Gap between filled and empty levels and maximum atomic spin moment of selected point defects in crystals that contain bismuth

Below are 7 point defects in crystals that contain bismuth with their gap between filled and empty levels and maximum atomic spin moment. The values come from HSE06 calculations in the unnamed plane-wave code. The geometries used here come from relaxations with PBE.

| crystal | crystal structure | defect | gap between filled and empty levels (eV) | max. spin moment of an atom (μB) |
|---|---|---|---|---|
| FeBiSO2 | P4mm | Fe-on-Bi antisite, cell of 30 atoms | 1.920 | 3.927 |
| TaNb2BiO10 | Amm2 | Hf-doped, cell of 28 atoms | 0.681 | 0.235 |
| NbBiO4 | Pnna | Cl-doped, cell of 48 atoms | 0.799 | 0.218 |
| AlFe2BiO6 | R3 | Pb-doped, cell of 40 atoms | 2.099 | 3.953 |
| Ba2BiSbCl2O4 | Amm2 | Cl vacancy (21-fold site), cell of 29 atoms | 0.692 | 0.016 |
| BiVO4 | Pbcn | O vacancy (2-fold site), cell of 47 atoms | 1.123 | 0.739 |
| Al4Bi2O9 | Pbam | Al vacancy (6-fold site), cell of 29 atoms | 0.000 | 0.551 |

- Crystals with a larger gap between filled and empty levels mostly have a larger maximum atomic spin moment as well.
- The tendency does not hold for Cl-doped NbBiO4 and the Al vacancy in Al4Bi2O9. Although Cl-doped NbBiO4 has the larger gap between filled and empty levels of the two (0.799 eV, 0.000 eV), its maximum atomic spin moment of 0.218 μB is smaller than the 0.551 μB of the Al vacancy in Al4Bi2O9.
- Pb-doped AlFe2BiO6 has the largest gap between filled and empty levels in the table (2.099 eV) and the Al vacancy in Al4Bi2O9 the smallest (0.000 eV).